Consider the following 13 crystals of space group C2. Their band gaps were calculated using VASP at the r2SCAN+rVV10 level, and the results are given in the table. Before these calculations were made, each structure was relaxed using r2SCAN+D3(BJ). Unlike the other columns, the mean atomic mass needs no calculation beyond the formula itself.

```
crystal        mean atomic mass (u)  band gap (eV)
AuSbP2Se6                     85.45          1.240
CuSbP2Se6                     72.11          1.052
TeSe2                         95.18          0.793
B2AsN                         27.64          1.753
Te2Se                        111.39          0.516
ZrHf2Te2Se2S2                102.83          0.470
Te5Se                        119.50          0.405
Hf3Te2Se2S2                  112.53          0.544
AgSbP2Se6                     76.54          1.234
Zr3Te2Se2S2                   83.44          0.350
NaSbP2Se6                     68.05          1.408
ZnGeCl6                       43.84          2.886
Zr2HfTe2Se2S2                 93.13          0.410
```

The largest band gap in the table belongs to ZnGeCl6, at 2.886 eV, and the smallest to Zr3Te2Se2S2, at 0.350 eV. Crystals with a larger band gap tend, on the whole, to have a lower mean atomic mass. Compare Hf3Te2Se2S2 with Zr3Te2Se2S2. The band gap of Hf3Te2Se2S2 is larger (0.544 eV against 0.350 eV), while its mean atomic mass is higher (112.53 u against 83.44 u). Splitting the table, the mean band gap is 0.498 eV for the 7 crystals that contain tellurium and 1.595 eV for the remaining ones. Down one group of the periodic table the band gap rises at every step: CuSbP2Se6 1.052 eV, AgSbP2Se6 1.234 eV, AuSbP2Se6 1.240 eV.